Calculated mean nearest-neighbour distance, density and formation energy of crystals that contain gallium

For 8 crystals that contain gallium, the following table gives the mean nearest-neighbour distance, density and formation energy. All values were calculated with PBE, using the unnamed plane-wave code.

\begin{tabular}{lrrr}
\hline
crystal & mean nearest-neighbour distance (Å) & density (g/cm³) & formation energy (eV/atom) \\
\hline
Al2GaInAsP3 (Cm) & 2.4131 & 3.70 & -0.436 \\
GaIn3P4 (P-43m) & 2.4769 & 4.47 & -0.274 \\
AlGa7As6N2 (R3m) & 2.2865 & 5.04 & -0.186 \\
Ga4InSb5 (R3m) & 2.7046 & 5.32 & -0.137 \\
GaInSb2 (P3m1) & 2.7441 & 5.35 & -0.110 \\
GaIn4Bi3As2 (I-4m2) & 2.7875 & 6.32 & -0.047 \\
GaIn5N6 (Cm) & 2.0925 & 6.59 & 0.054 \\
GaInN2 (P4/nmm) & 2.1144 & 7.65 & 0.247 \\
\hline
\end{tabular}

If the table is sorted by density, the column for formation energy comes out sorted as well, in the same direction. Averaged over the 3 crystals that contain nitrogen, the formation energy is 0.038 eV/atom. Over the remaining crystals it is -0.201 eV/atom. Looking down the column for formation energy, we find the highest value for GaInN2 (0.247 eV/atom) and the lowest for Al2GaInAsP3 (-0.436 eV/atom).